# Data brief: electron affinity, ionisation energy and minimum direct gap of films with (110) faces

This brief covers 11 films with (110) faces. Their electron affinity, ionisation energy and minimum direct gap were calculated with LDA, run in GPAW. The geometries used were relaxed with PBEsol in advance.

```
crystal        crystal structure                     film  electron affinity (eV)  ionisation energy (eV)  minimum direct gap (eV)
PbTe(110)              rock salt                   11.4 Å                     4.6                    4.77                    0.348
AgGaS2(110)                I-42d                    4.0 Å                     4.1                    6.50                    2.615
Sc2Si2O7(110)               C2/m                   10.1 Å                     3.4                    7.52                    4.218
Pb2SeS(110)               P4/mmm                    9.0 Å                     3.9                    4.47                    0.588
InAs(110)            zinc blende                   17.2 Å                     4.7                    5.02                    0.302
Hg2SeS(110)               Pmc2_1                    3.7 Å                     4.5                    5.47                    0.969
MgWO4(110)              I4_1/amd                    4.8 Å                     4.3                    7.67                    3.408
GaAlN2(110)                    –  10 Å, Al at the surface                     4.2                    4.76                    1.275
MgCdTe2(110)               I-42d                   11.4 Å                     4.0                    5.74                    1.776
ZnBeO2(110)                I-42d                    6.0 Å                     3.9                    6.66                    2.977
InP(110)             zinc blende                    8.3 Å                     4.1                    5.35                    1.280
```

Where the ionisation energy is higher, the minimum direct gap is mostly larger too. InAs(110) and Pb2SeS(110) run against this: InAs(110) has the higher ionisation energy (5.02 eV against 4.47 eV), yet its minimum direct gap is smaller, 0.302 eV against 0.588 eV. Of all the entries, MgWO4(110) has the highest ionisation energy, at 7.67 eV. The lowest ionisation energy, 4.47 eV, is found for Pb2SeS(110).